## Computed substitution energy and change in volume per atom for aluminium-doped crystals

Here are the substitution energy and change in volume per atom I calculated for 19 aluminium-doped crystals, using PET-OMat-S+D3(BJ) as implemented in UPET.

| crystal | crystal structure | defect | substitution energy (eV) | change in volume (%) |
|---|---|---|---|---|
| Mo4Se7S | P3m1 | Al-doped, cell of 36 atoms | 2.346 | 0.622 |
| Sc2InN3 | Immm | Al-doped, cell of 30 atoms | 2.212 | −1.570 |
| MoSe2 | P6_3/mmc | Al-doped, +3% biaxial strain in the (0001) plane, cell of 24 atoms | 2.056 | −0.442 |
| SiC | Imm2 | Al-doped, −3% biaxial strain in the (110) plane, cell of 32 atoms | 1.834 | 0.657 |
| Mg3Te2Se | Imm2 | Al-doped, cell of 30 atoms | 1.638 | −0.509 |
| KMgAs | P4/nmm | Al-doped, cell of 24 atoms | 1.055 | −0.452 |
| Si2Ge3SnN8 | R3m | Al-doped, cell of 28 atoms | 0.739 | 1.244 |
| Si3Ge3N8 | R3 | Al-doped, cell of 28 atoms | 0.625 | 1.618 |
| Ga6SbAs5 | R3 | Al-doped, cell of 24 atoms | −0.233 | −0.129 |
| GaIn3Se2S2 | P3m1 | Al-doped, −3% biaxial strain in the (0001) plane, cell of 32 atoms | −0.242 | 0.029 |
| Ga4TeSeS2 | P3m1 | Al-doped, cell of 32 atoms | −0.478 | −0.116 |
| PtSnSe2S2 | P2/m | Al-doped, cell of 24 atoms | −0.846 | 0.241 |
| SiGe5N8 | Pm | Al-doped, cell of 28 atoms | −1.448 | 0.208 |
| Ge3N4 | P6_3/m | Al-doped, cell of 28 atoms | −1.460 | 0.214 |
| Cd2HgSeS2 | P3m1 | Al-doped, cell of 24 atoms | −1.520 | −1.910 |
| Si3GeO8 | Cmmm | Al-doped, cell of 48 atoms | −2.543 | 0.039 |
| MgZn3O4 | P3m1 | Al-doped, −2% biaxial strain in the (0001) plane, cell of 32 atoms | −2.670 | 0.343 |
| MgZn2O3 | Cm | Al-doped, cell of 36 atoms | −2.932 | −0.545 |
| ZnCdO2 | P3m1 | Al-doped, −2.4% biaxial strain in the (0001) plane, cell of 36 atoms | −3.726 | −0.103 |

No crystal in the table has a change in volume per atom above that of Al-doped Si3Ge3N8, which is 1.618 %, or below that of Al-doped Cd2HgSeS2, which is −1.910 %. As far as this table goes, the substitution energy shows no clear dependence on the change in volume per atom. The mean change in volume per atom is 0.753 % for the 5 crystals that contain silicon and −0.309 % for all the others.

The defect energies are for neutral defects, with atoms exchanged with the pure elements.